### The change in volume per atom, maximum gap near the Fermi level, substitution energy and distance to the site's neighbours of oxygen-doped crystals

The table below lists the change in volume per atom, maximum gap near the Fermi level, substitution energy and distance to the site's neighbours of 11 oxygen-doped crystals, calculated with PBEsol in VASP.

```
crystal    crystal structure                                                               defect  change in volume (%)  max. gap near the Fermi level (eV)  substitution energy (eV)  mean distance to neighbours (Å)
CuCSN                 P6_3mc                                            O-doped, cell of 32 atoms                −0.299                                 1.4                       0.4                             1.21
VF2                 P4_2/mnm   O-doped, +0.5% biaxial strain in the (001) plane, cell of 24 atoms                −1.229                                 0.4                      −0.7                             1.92
LiF                 wurtzite                                            O-doped, cell of 36 atoms                 0.494                                 5.2                       4.5                             1.95
Sc3InN4                 Pmmm                                            O-doped, cell of 32 atoms                −0.187                                 0.5                      −2.9                             2.34
Si3Ge3N8                  Cc                                            O-doped, cell of 28 atoms                 1.445                                 2.1                      −0.2                             1.90
ZrCdN2                  R-3m                                            O-doped, cell of 28 atoms                 0.511                                 1.8                      −2.1                             2.41
Li4NF                 I4_1/a                                            O-doped, cell of 48 atoms                 0.787                                 2.0                      −2.2                             2.08
Ga4As2PN                 I-4                                            O-doped, cell of 32 atoms                 0.999                                 0.2                      −1.4                             2.08
Sc3Ga2N5                C2/m                                            O-doped, cell of 30 atoms                −0.070                                 0.9                      −2.6                             2.25
Sc2AlInN4             I4/mmm                                            O-doped, cell of 32 atoms                 0.032                                 0.7                      −2.5                             2.28
AlGa2N3                 P3m1  O-doped, +4.5% biaxial strain in the (0001) plane, cell of 24 atoms                 0.389                                 1.4                      −1.0                             2.05
```

Among these crystals, O-doped ZrCdN2 has the largest distance to the site's neighbours, at 2.41 Å, and O-doped CuCSN the smallest, at 1.21 Å. The substitution energy and the distance to the site's neighbours tend to move in opposite directions: where the substitution energy is higher, the distance to the site's neighbours is mostly smaller. One counterexample is O-doped ZrCdN2, whose substitution energy of −2.1 eV is higher than that of O-doped Sc3Ga2N5 (−2.6 eV). Its distance to the site's neighbours of 2.41 Å is nevertheless larger than the 2.25 Å found for O-doped Sc3Ga2N5. A mean distance to the site's neighbours of 2.29 Å is found for the 3 crystals that contain scandium, compared with 1.95 Å for the rest.